## Density and mean nearest-neighbour distance in crystals of space group Fmmm

SevenNet calculations with SevenNet-0 provided the density and mean nearest-neighbour distance of the 10 crystals of space group Fmmm in the table.

| crystal | density (g/cm³) | mean nearest-neighbour distance (Å) |
|---|---|---|
| Sn | 7.056 | 3.331 |
| Sc2GeTe4 | 5.511 | 2.900 |
| GaInTeSe | 5.500 | 2.741 |
| NbMo2 | 9.439 | 2.708 |
| Rb2Pt3S4 | 6.049 | 2.628 |
| Ti3Mn4Mo | 7.177 | 2.571 |
| Rb2Cu3S4 | 3.759 | 2.562 |
| FeMoB | 8.281 | 2.266 |
| Li2AgAuO2 | 7.015 | 2.033 |
| HfSiO4 | 3.126 | 1.733 |

The density does not vary in any consistent way with the mean nearest-neighbour distance among these crystals.